# Maximum gap near the Fermi level and distance to the site's neighbours of point defects in crystals that contain germanium

Maximum gap near the Fermi level and distance to the site's neighbours of 8 point defects in crystals that contain germanium, from PBEsol calculations in the unnamed plane-wave code.

| crystal | crystal structure | defect | max. gap near the Fermi level (eV) | mean distance to neighbours (Å) |
|---|---|---|---|---|
| SiGe | Cm | 4% Bi | 0.26 | 2.682 |
| CdGeP2 | I-42d | 6.25% Si | 0.64 | 2.465 |
| Si2Ge | Cm | As-doped, cell of 24 atoms | 0.25 | 2.446 |
| MgGeAs2 | I-42d | P-doped, cell of 32 atoms | 0.55 | 2.393 |
| Ge2SnC3 | Cc | P-doped, cell of 36 atoms | 1.15 | 2.335 |
| Si2GeN4 | Pm | 12.5% Bi | 1.71 | 2.127 |
| GeO2 | rutile | 6.25% Se | 1.59 | 1.995 |
| Si3GeO8 | Cmmm | F-doped, cell of 48 atoms | 3.20 | 1.974 |

- SiGe with 4% Bi has the largest distance to the site's neighbours (2.682 Å), and F-doped Si3GeO8 has the smallest distance to the site's neighbours (1.974 Å).
- Mostly, a crystal with a larger distance to the site's neighbours has a smaller maximum gap near the Fermi level.
- An exception is SiGe with 4% Bi: its distance to the site's neighbours is larger than that of As-doped Si2Ge (2.682 Å against 2.446 Å), yet its maximum gap near the Fermi level is larger (0.26 eV against 0.25 eV).
- Distance to the site's neighbours hardly separates GeO2 with 6.25% Se and F-doped Si3GeO8 (1.995 Å, 1.974 Å), but maximum gap near the Fermi level does (1.59 eV, 3.20 eV).